### Computed band gaps for crystals of space group Cm that contain phosphorus

For 14 crystals of space group Cm that contain phosphorus, we calculated the band gaps. The calculations used PBE0 and were carried out in VASP. These calculations start from structures relaxed with PBEsol. No calculation was needed for the mean atomic mass. The chemical formula fixes it.

| crystal | band gap (eV) | mean atomic mass (u) |
|---|---|---|
| In6SbAsP4 | 1.6 | 84 |
| Al2In3As3P2 | 2.0 | 69 |
| Al2Ga3As3P2 | 2.6 | 55 |
| AlGaIn2P4 | 2.7 | 56 |
| Al5GaP3N3 | 1.9 | 28 |
| Al3AsP2 | 2.8 | 36 |
| GaInAsP | 1.7 | 73 |
| In7SbAs2P4 | 1.3 | 86 |
| Al6SbAsP4 | 2.5 | 40 |
| Al5AsP4 | 2.7 | 33 |
| In6SbAs4P | 1.2 | 95 |
| In7As3P4 | 1.6 | 82 |
| AlIn2AsP2 | 2.5 | 66 |
| Al7SbAs2P4 | 2.0 | 42 |

The band gap spans a range from 1.2 eV for In6SbAs4P to 2.8 eV for Al3AsP2. The mean atomic mass and the band gap mostly pull in opposite directions. A higher mean atomic mass usually comes with a smaller band gap. Compare AlGaIn2P4 with Al5GaP3N3. The mean atomic mass is 56 u for AlGaIn2P4 and 28 u for Al5GaP3N3. The band gap is 2.7 eV for AlGaIn2P4 and 1.9 eV for Al5GaP3N3. So AlGaIn2P4 has the higher mean atomic mass but the larger band gap.

A calculation does not prove that a crystal can be made. Some of the crystals here exist only on paper.